### Results for crystals of space group R3m: volume per atom and band gap

For 11 crystals of space group R3m, the table gives the volume per atom and band gap as we calculate them with PBEsol+U, using VASP 6.6.1. The mean atomic mass does not come from the calculations: it follows from the formula.

| crystal | volume per atom (Å³) | mean atomic mass (u) | band gap (eV) |
|---|---|---|---|
| Cd2TeS | 29.4 | 96.1 | 0.0 |
| Zn2TeS | 22.7 | 72.6 | 0.5 |
| ZnCdSeS | 23.1 | 72.2 | 0.7 |
| ZnAlPSe | 21.1 | 50.6 | 2.0 |
| AlCuAsCl | 21.3 | 50.2 | 1.4 |
| ZnAlSeN | 15.3 | 46.3 | 0.0 |
| ScZnInO4 | 12.4 | 41.3 | 1.7 |
| ZnAlGa3CdO8 | 10.7 | 38.7 | 2.3 |
| ScZnGaO4 | 11.1 | 34.9 | 2.8 |
| ZnAl3GaCdO8 | 10.2 | 32.6 | 2.9 |
| ScZnAlO4 | 10.6 | 28.8 | 3.7 |

The volume per atom is largest for Cd2TeS, at 29.4 Å³, and smallest for ZnAl3GaCdO8, at 10.2 Å³. Crystals with a larger volume per atom mostly have a higher mean atomic mass as well. The tendency does not hold for ZnCdSeS and Zn2TeS. Although ZnCdSeS has the larger volume per atom of the two, 23.1 Å³ against 22.7 Å³, its mean atomic mass of 72.2 u is lower than the 72.6 u of Zn2TeS.